Computed minimum direct gaps of selected crystals that contain sodium

Using CP2K with PBEsol, the minimum direct gaps of 16 crystals that contain sodium were calculated, and they are listed in the following table. The calculations used crystal structures that had been relaxed beforehand with PBE. The mean atomic mass in the table is not a calculated result but follows directly from the formula.

| crystal | minimum direct gap (eV) | mean atomic mass (u) |
|---|---|---|
| Na3AuBr4 (I4/mmm) | 1.820 | 73 |
| Na3PSe4 (P-42_1c) | 1.004 | 52 |
| Na2WO4 (spinel) | 4.712 | 42 |
| NaLaHf2O6 (Amm2) | 4.068 | 61 |
| NaAu7O4 (C2/m) | 0.459 | 122 |
| KNaBr2F8 (I422) | 2.891 | 31 |
| Na12CuAgAu2O8 (Amm2) | 1.483 | 40 |
| RbNaAu6S4 (Cm) | 1.115 | 118 |
| Na4SiO4 (P-1) | 3.155 | 20 |
| Na12CuAgHg2O8 (Amm2) | 0.603 | 41 |
| NaS (P-62m) | 1.516 | 28 |
| NaLiTaNbO6 (R3) | 3.175 | 40 |
| NaMgAs (P4/nmm) | 0.778 | 41 |
| NaLuTi2O6 (Amm2) | 2.860 | 39 |
| NaH2N (Fddd) | 1.784 | 10 |
| NaLaHf2O6 (Fm-3m) | 2.980 | 61 |

The largest minimum direct gap belongs to Na2WO4, at 4.712 eV, while NaAu7O4 has the smallest, at 0.459 eV. In this table, the minimum direct gap and the mean atomic mass show no clear relation. Grouping the crystals shows that the 4 which contain gold reach a mean minimum direct gap of 1.219 eV, against 2.460 eV for the others.